The data set covers 9 films that contain platinum. Their density of states near the Fermi level, work function and surface energy are computed values, from PBEsol calculations run in VASP 6.6.1.

| crystal | crystal structure | film | DOS within 0.2 eV of the Fermi level (states/eV per atom) | work function (eV) | surface energy (J/m²) |
|---|---|---|---|---|---|
| CoPt2Rh(010) | C2/m | 8.1 Å | 1.65 | 5.0 | 2.44 |
| CoNi2Pt2(010) | Imm2 | 7.2 Å | 1.39 | 5.3 | 2.39 |
| PtIr3(010) | Pmmn | 5.8 Å | 1.37 | 5.6 | 2.98 |
| MnFeNiPt(110) | P4mm | 9.5 Å | 0.84 | 4.7 | 2.28 |
| MnPtSb(110) | half-Heusler | 4.3 Å | 0.70 | 4.5 | 1.22 |
| PtGe(100) | Pnma | 5.7 Å | 0.59 | 5.0 | 1.51 |
| CdPtPb(110) | half-Heusler | 6.9 Å | 0.55 | 4.3 | 0.81 |
| Pt2Ge(10-10) | P-62m | 5.9 Å | 0.42 | 5.1 | 1.64 |
| PtSn(11-20) | NiAs type | 6.2 Å | 0.42 | 4.7 | 1.20 |

As a rule, though not without exception, a larger work function is accompanied by a higher surface energy in this set. PtGe(100) and MnFeNiPt(110) go against this tendency. The work function of PtGe(100) is larger (5.0 eV compared with 4.7 eV), but its surface energy, at 1.51 J/m², is lower than the 2.28 J/m² of MnFeNiPt(110). PtIr3(010) has the highest surface energy of all entries, at 2.98 J/m². At the other end is CdPtPb(110), with 0.81 J/m².